Crystals that contain germanium: maximum zone-centre phonon frequency without LO shift and mean nearest-neighbour distance

Listed below are the maximum zone-centre phonon frequency without LO shift and mean nearest-neighbour distance of 8 crystals that contain germanium, as calculated with PBEsol in VASP. Mean atomic masses are derived from the formulas and do not come from the calculations.

```
crystal,"max. phonon at Γ, no LO shift (cm⁻¹)",mean nearest-neighbour distance (Å),mean atomic mass (u)
Mg4GeBr4 (P-43m),267,2.7328,54.4
Ti2VGe6 (C222),292,2.6137,64.7
LiGaGe (half-Heusler),312,2.5711,49.8
HfTiSiGe (P2_1/m),437,2.5532,81.8
Si2GeSn (Pmm2),446,2.4476,61.9
Si5Ge3 (Pmm2),476,2.3748,44.8
Si7Ge (P-4m2),499,2.3600,33.7
MgZnGe2O6 (C2/c),811,1.8060,33.1
```

The order by mean nearest-neighbour distance is the exact reverse of the order by maximum zone-centre phonon frequency without LO shift for every entry in the table. At the top end of the mean nearest-neighbour distance range stands Mg4GeBr4 with 2.7328 Å. The bottom end is MgZnGe2O6 with 1.8060 Å.